Ruthenium-doped crystals that contain iridium: substitution energy, change in volume per atom and distance to the site's neighbours

For this exercise we computed the substitution energy, change in volume per atom and distance to the site's neighbours of 12 ruthenium-doped crystals that contain iridium with PBEsol, using VASP, and collected the results in the following table.

```
crystal     crystal structure                      defect  substitution energy (eV)  change in volume (%)  mean distance to neighbours (Å)
IrO2                 P4_2/mnm  Ru-doped, cell of 24 atoms                      −0.9                  −0.4                            1.966
IrS2                     Pa-3  Ru-doped, cell of 24 atoms                      −0.8                  −0.7                            2.321
Al4CuIr                  I422  Ru-doped, cell of 24 atoms                       0.7                  −0.1                            2.545
NiPtIr2Si4                 Pm  Ru-doped, cell of 32 atoms                       0.4                  −0.3                            2.579
Al4RhIr                P4/mmm  Ru-doped, cell of 24 atoms                       0.5                   0.0                            2.583
Co3IrSi3Ge                 R3  Ru-doped, cell of 32 atoms                       0.0                  −0.2                            2.603
Zn11Ir2                 I-43m  Ru-doped, cell of 26 atoms                       0.7                   0.0                            2.633
PdIrGe                 P4/nmm  Ru-doped, cell of 24 atoms                       0.4                   0.0                            2.673
SrIr2             cubic Laves  Ru-doped, cell of 24 atoms                       0.9                   0.3                            2.684
Al3Ir              Cu3Au type  Ru-doped, cell of 32 atoms                       0.5                  −0.1                            2.710
IrMo3                   Pm-3n  Ru-doped, cell of 32 atoms                       0.6                  −0.1                            2.755
Rh2IrSn                I4/mmm  Ru-doped, cell of 32 atoms                       0.0                  −0.2                            2.760
```

Of all the crystals here, Ru-doped SrIr2 has the highest substitution energy (0.9 eV), while Ru-doped IrO2 has the lowest (−0.9 eV). If you plot the change in volume per atom against the substitution energy, most points follow a rising trend, so a higher substitution energy usually means a larger change in volume per atom. Contrary to this tendency, Ru-doped Al4CuIr has a higher substitution energy than Ru-doped Al4RhIr (0.7 eV against 0.5 eV), while its change in volume per atom is smaller (−0.1 % against 0.0 %). All defects here are neutral, and their energies refer to atoms exchanged with the pure elements.